# Table of maximum shift of a host atom and outward shift of the neighbours for point defects in crystals that contain niobium

For 16 point defects in crystals that contain niobium, maximum shift of a host atom and outward shift of the neighbours were computed using SevenNet-l3i5 in SevenNet, and the results are collected below.

```
crystal	crystal structure	defect	max. shift of a host atom (Å)	mean outward shift of neighbours (Å)
Li2TaNbO6	Amm2	O vacancy (next to 1 Nb), cell of 29 atoms	0.4	0.39
TaNb3Se8	P2/m	Se vacancy (site 4 of 4), cell of 23 atoms	0.4	0.36
Y2TaNbO8	P2	O vacancy (site 3 of 4), cell of 23 atoms	0.2	0.15
K2TaNbO6	Pm	O vacancy (site 1 of 5), cell of 29 atoms	0.2	0.12
TaNbN2	Imm2	Ta vacancy, cell of 31 atoms	0.1	0.11
TiTaNbC3	Pm	C vacancy (site 3 of 6), cell of 23 atoms	0.1	0.09
TaNbO5	Pmm2	O vacancy (site 2 of 7), cell of 27 atoms	0.3	0.07
TaNbC2	R-3m	Nb vacancy, cell of 27 atoms	0.1	0.07
NbN	NiAs type	Nb vacancy, cell of 35 atoms	0.0	0.03
NbWSi4	C2/m	W-on-Si antisite (next to 2 Nb, 5 Si and 3 W), cell of 36 atoms	0.2	0.02
NbFeF6	Fm-3m	Fe-on-Nb antisite, cell of 32 atoms	0.0	0.00
NbVCN	P3m1	Nb vacancy, −1.5% biaxial strain in the (0001) plane, cell of 35 atoms	0.1	0.00
TiNbO4	P-42_1m	Ti-on-Nb antisite, cell of 24 atoms	0.1	-0.03
TaNbCo4	F-43m	Nb vacancy, cell of 23 atoms	0.2	-0.04
NbSiP	P4/nmm	Si vacancy, cell of 23 atoms	0.1	-0.04
K3TaNb2O9	Amm2	Nb vacancy, cell of 29 atoms	1.2	-0.18
```

The outward shift of the neighbours ranges from -0.18 Å for the Nb vacancy in K3TaNb2O9 to 0.39 Å for the O vacancy in Li2TaNbO6. For these entries, maximum shift of a host atom and outward shift of the neighbours appear unrelated.